**Table of maximum shift of a host atom and maximum gap near the Fermi level for hydrogen interstitials**

Below are 11 hydrogen interstitials. For each, the table gives maximum shift of a host atom and maximum gap near the Fermi level as calculated with r2SCAN in the unnamed plane-wave code.

```
crystal     crystal structure                            defect  max. shift of a host atom (Å)  max. gap near the Fermi level (eV)
Sc4Al3InN8               C2/m  H interstitial, cell of 49 atoms                           0.25                                1.42
SiGe                     P2_1  H interstitial, cell of 33 atoms                           0.48                                0.34
CaF2                 fluorite  H interstitial, cell of 25 atoms                           0.02                                4.00
GaN               zinc blende  H interstitial, cell of 33 atoms                           0.18                                2.13
Ga3AlAs4                P-43m  H interstitial, cell of 65 atoms                           0.45                                1.10
ScAl3C3              P6_3/mmc  H interstitial, cell of 57 atoms                           0.38                                0.31
TaInO4                   P2/c  H interstitial, cell of 25 atoms                           0.25                                4.02
Al2O3                    C2/m  H interstitial, cell of 61 atoms                           0.08                                3.12
MgZn2O3                  P3m1  H interstitial, cell of 37 atoms                           0.79                                1.67
AlGa2InO6                  Cm  H interstitial, cell of 31 atoms                           0.25                                2.46
GaBO3                    R-3c  H interstitial, cell of 41 atoms                           0.15                                4.92
```

The H interstitial in MgZn2O3 has the largest maximum shift of a host atom in the table, 0.79 Å. The H interstitial in CaF2 has the smallest maximum shift of a host atom, 0.02 Å. Maximum shift of a host atom and maximum gap near the Fermi level tend to move in opposite directions. Where the maximum shift of a host atom is larger, the maximum gap near the Fermi level is mostly smaller. The H interstitial in MgZn2O3 goes against this: its maximum shift of a host atom is larger than that of the H interstitial in ScAl3C3 (0.79 Å against 0.38 Å), yet its maximum gap near the Fermi level is larger (1.67 eV against 0.31 eV). A further case runs against the trend. The H interstitial in TaInO4 has a larger maximum shift of a host atom than the H interstitial in GaN (0.25 Å and 0.18 Å). Even so, the maximum gap near the Fermi level of the H interstitial in TaInO4 is larger than that of the H interstitial in GaN (4.02 eV and 2.13 eV).